The table below lists the mean nearest-neighbour distance, effective electron mass and band gap of 14 crystals that contain germanium, calculated with GFN1-xTB in tblite 0.8.0.

```
crystal            mean nearest-neighbour distance (Å)  electron mass (mₑ)  band gap (eV)
GeC5 (P3m1)                                      1.592               0.902          1.693
GeC7 (Cm)                                        1.595               0.724          1.793
GeSnC14 (P-42m)                                  1.656               0.474          3.368
Si9Ge3N16 (P1)                                   1.772               0.908          3.970
Si4GeSnN8 (P1)                                   1.774               0.772          2.367
Si5GeN8 (Pm)                                     1.774               0.888          3.915
Si4GeSnN8 (R3m)                                  1.882               0.478          2.846
Si8GeSnC10 (C222)                                1.940               0.415          1.953
Si7GeC8 (P3m1)                                   1.940               0.599          2.527
Si2GeC3 (P6_3mc)                                 1.941               0.622          2.509
Si2Ge3SnC6 (Cm)                                  1.942               0.412          2.097
SiGe4SnC6 (Cm)                                   1.960               0.414          2.271
Si3Ge5Sn2C10 (C2)                                1.961               0.471          2.191
Si5Ge6Sn (Pm)                                    2.463               0.336          0.296
```

Among these crystals, the largest effective electron mass belongs to Si9Ge3N16, at 0.908 mₑ, and the smallest to Si5Ge6Sn, at 0.336 mₑ. Where the mean nearest-neighbour distance is larger, the effective electron mass is in most cases smaller. One case against the tendency: Si2GeC3, with a larger mean nearest-neighbour distance than GeSnC14 (1.941 Å against 1.656 Å), has an effective electron mass of 0.622 mₑ, which is larger than the 0.474 mₑ of GeSnC14. A further exception is found for Si9Ge3N16 and GeC7: Si9Ge3N16 has the larger mean nearest-neighbour distance (1.772 Å against 1.595 Å), yet its effective electron mass is larger, at 0.908 mₑ compared with 0.724 mₑ for GeC7. Averaged over the 8 crystals that contain tin, the effective electron mass is 0.471 mₑ, compared with 0.774 mₑ for the rest.